This table holds calculated values, not measured ones: the electron affinity, band gap and ionisation energy of 7 films with (11-20) faces that contain sulfur, obtained with PBE+D3(BJ) in SIESTA. For the structures themselves I relied on a prior relaxation with PBE.

<table>
<tr><th>crystal</th><th>crystal structure</th><th>film</th><th>electron affinity (eV)</th><th>band gap (eV)</th><th>ionisation energy (eV)</th></tr>
<tr><td>Mg2ZnTe2S(11-20)</td><td>P3m1</td><td>6.5 Å</td><td>3.4</td><td>2.19</td><td>5.565</td></tr>
<tr><td>Zn2SeS(11-20)</td><td>P3m1</td><td>3.9 Å</td><td>2.9</td><td>3.37</td><td>6.260</td></tr>
<tr><td>Mg5Se2S3(11-20)</td><td>R3m</td><td>4.1 Å</td><td>3.0</td><td>3.09</td><td>6.109</td></tr>
<tr><td>Cd5Se2S3(11-20)</td><td>R3m</td><td>8.5 Å</td><td>4.1</td><td>1.71</td><td>5.797</td></tr>
<tr><td>ZnS(11-20)</td><td>R3m</td><td>5.8 Å</td><td>3.0</td><td>3.03</td><td>6.020</td></tr>
<tr><td>Zn3CdS4(11-20)</td><td>P3m1</td><td>5.9 Å</td><td>3.3</td><td>2.66</td><td>6.008</td></tr>
<tr><td>Zn4CdTeS4(11-20)</td><td>R3m</td><td>8.0 Å</td><td>3.6</td><td>1.93</td><td>5.559</td></tr>
</table>

Of all the crystals here, Zn2SeS(11-20) has the largest band gap (3.37 eV), while Cd5Se2S3(11-20) has the smallest (1.71 eV). As a tendency, the band gap falls as the electron affinity rises in this table. The 3 crystals that contain cadmium have a mean band gap of 2.10 eV, the others one of 2.92 eV.